The table below lists the band gap and effective electron mass of 12 crystals that contain chlorine, as calculated with PBE in SIESTA 5.4.2. The crystal structures had been relaxed with PBEsol before these calculations. The mean atomic mass is included for reference. It is obtained from the formula, not from the calculations.

```
crystal,band gap (eV),mean atomic mass (u),electron mass (mₑ)
NaLiB2Cl8 (Amm2),5.63,27.9,0.659
Na6ICl5 (Cmmm),4.73,36.8,0.368
CrCl2 (Pnn2),0.83,41.0,2.377
Sc2CuAgCl8 (P-4),2.31,45.4,1.237
K5Br2Cl3 (Immm),4.87,46.2,0.421
LiAgBrCl (P3m1),2.41,57.5,0.348
CsKAgSbCl6 (P4/nmm),1.26,61.4,0.354
NaAgBrCl (P3m1),2.17,61.6,0.353
Cs3ZnCl5 (I4/mcm),4.66,71.3,0.420
Ag5I2Cl3 (Immm),1.05,90.0,0.211
Cs5Br4Cl (I4/m),4.61,102.0,0.364
Cs2Pb2IBr2Cl3 (Pmm2),1.60,107.3,0.257
```

Of the crystals listed, CrCl2 has the largest effective electron mass, at 2.377 mₑ, and Ag5I2Cl3 the smallest, at 0.211 mₑ. For most entries, a higher mean atomic mass is accompanied by a smaller effective electron mass. Cs3ZnCl5 and LiAgBrCl run against this tendency. Although Cs3ZnCl5 has the higher mean atomic mass (71.3 u, compared with 57.5 u for LiAgBrCl), its effective electron mass of 0.420 mₑ is larger than the 0.348 mₑ of LiAgBrCl. CrCl2 and NaLiB2Cl8 constitute a further counterexample. The higher mean atomic mass is obtained for CrCl2, at 41.0 u compared with 27.9 u for NaLiB2Cl8. Nevertheless, the effective electron mass of CrCl2 (2.377 mₑ) is larger than the 0.659 mₑ calculated for NaLiB2Cl8.